### Computed minimum direct gaps across a set of crystals that contain sulfur

Using GPAW, the minimum direct gaps of the 10 crystals that contain sulfur collected in this table were computed with TASK. All crystal structures were relaxed beforehand with PBEsol. The column of mean atomic masses is derived from the formulas rather than computed.

| crystal | mean atomic mass (u) | minimum direct gap (eV) |
|---|---|---|
| Mg2SO (P4/mmm) | 24.17 | 5.8 |
| K2S (antifluorite) | 36.75 | 5.4 |
| ZnS (P6_3mc) | 48.72 | 3.9 |
| Zn6SeS5 (P3m1) | 52.63 | 3.3 |
| Zn2SeS (P3m1) | 60.45 | 3.2 |
| Mg2ZnHgS4 (Cm) | 55.35 | 2.9 |
| Al2AgAuS4 (P222_1) | 60.88 | 2.6 |
| ZnHgS2 (P3m1) | 82.52 | 1.7 |
| ZrS2 (P4_2/nmc) | 51.78 | 1.6 |
| CdHg2Te2S (Imm2) | 133.47 | 0.5 |

Across the table, the minimum direct gap ranges from 0.5 eV for CdHg2Te2S to 5.8 eV for Mg2SO. In most cases, a higher mean atomic mass goes together with a smaller minimum direct gap. This does not hold for Zn2SeS compared with ZrS2. With a higher mean atomic mass, 60.45 u versus 51.78 u, Zn2SeS nonetheless has a larger minimum direct gap, 3.2 eV versus 1.6 eV. A mean minimum direct gap of 1.7 eV is found for the 3 entries that contain mercury, while the remaining entries give 3.7 eV.